**Computed bulk modulus and Poisson's ratio of crystals of space group P3m1**

What you see in the table are the bulk modulus and Poisson's ratio of 10 crystals of space group P3m1, calculated with SevenNet-l3i5 using SevenNet.

<table>
<tr><th>crystal</th><th>bulk modulus (GPa)</th><th>Poisson's ratio</th></tr>
<tr><td>HgPbTe2</td><td>24.6</td><td>0.434</td></tr>
<tr><td>In3Sb2As</td><td>40.1</td><td>0.343</td></tr>
<tr><td>In2SbAs</td><td>41.8</td><td>0.332</td></tr>
<tr><td>Zn5Cd3S8</td><td>61.5</td><td>0.348</td></tr>
<tr><td>Cu2AgAuSn4</td><td>67.8</td><td>0.394</td></tr>
<tr><td>NiCu2AuSn4</td><td>82.4</td><td>0.389</td></tr>
<tr><td>CaZn3O4</td><td>108.5</td><td>0.399</td></tr>
<tr><td>Mg4SiGeO8</td><td>111.7</td><td>0.273</td></tr>
<tr><td>CoNiRuSi6</td><td>165.7</td><td>0.437</td></tr>
<tr><td>FeNiPt</td><td>199.7</td><td>0.371</td></tr>
</table>

Sorting by Poisson's ratio tells you little about the bulk modulus. The two don't follow each other in any obvious way in this set.